# Band gaps in crystals of space group P-43m that contain selenium, calculated values

The table lists the band gaps of 7 crystals of space group P-43m that contain selenium, calculated with PBE0 in VASP. All structures come from an earlier relaxation with PBE. Mean atomic masses come from the chemical formulas, not from the calculations.

```
crystal   mean atomic mass (u)  band gap (eV)
Mg4TeSe3                 57.72           3.69
Cd4SeS3                  78.10           2.59
Zn4TeSe3                 78.25           2.73
TaCu3Se4                 85.93           3.26
Cd4Se3S                  89.83           2.27
Cd4TeSe3                101.77           2.04
Hg4TeSe3                145.86           0.78
```

- Of the crystals listed, Mg4TeSe3 has the largest band gap, at 3.69 eV, and Hg4TeSe3 the smallest, at 0.78 eV.
- As a rule, the mean atomic mass is lower where the band gap is larger, with some exceptions.
- One exception is TaCu3Se4. It has a larger band gap than Cd4SeS3, 3.26 eV against 2.59 eV, but a higher mean atomic mass, 85.93 u against 78.10 u.